Minimum direct gaps across crystals that contain silicon

This table gives minimum direct gaps for 13 crystals that contain silicon. Calculations done in VASP at the LAK level. Structures were relaxed beforehand with a different method, r2SCAN. The mean atomic mass column comes from the formula, not from the calculations.

```
crystal           minimum direct gap (eV)  mean atomic mass (u)
Si7SnC8 (Cm)                        2.437                 25.71
ZrSiO4 (P2_1/c)                     3.322                 30.55
SnSiO4 (Cc)                         3.858                 35.13
ZrSiGe2O8 (Cmmm)                    3.197                 32.71
Si3Ge2 (R-3m)                       1.426                 45.90
ZrSi3O8 (P-4m2)                     4.803                 25.29
SiGe2SnO8 (Pmmm)                    2.783                 35.00
TiSiO4 (P2_1/c)                     2.055                 23.32
Si7Ge9 (P3m1)                       1.096                 53.14
SiO2 (P6_422)                       6.210                 20.03
MgSiN2 (Pna2_1)                     5.647                 20.10
SiGeO4 (P321)                       4.638                 27.45
SiGeP2O (P2_1)                      1.987                 35.73
```

Trend: larger minimum direct gap, lower mean atomic mass. It holds for most rows, not all. Not all pairs follow. For SnSiO4, minimum direct gap is 3.858 eV and mean atomic mass is 35.13 u. For TiSiO4, minimum direct gap is 2.055 eV and mean atomic mass is 23.32 u. So the larger minimum direct gap comes with the higher mean atomic mass here. SiO2 has the largest minimum direct gap in the table, 6.210 eV. Si7Ge9 has the smallest, 1.096 eV.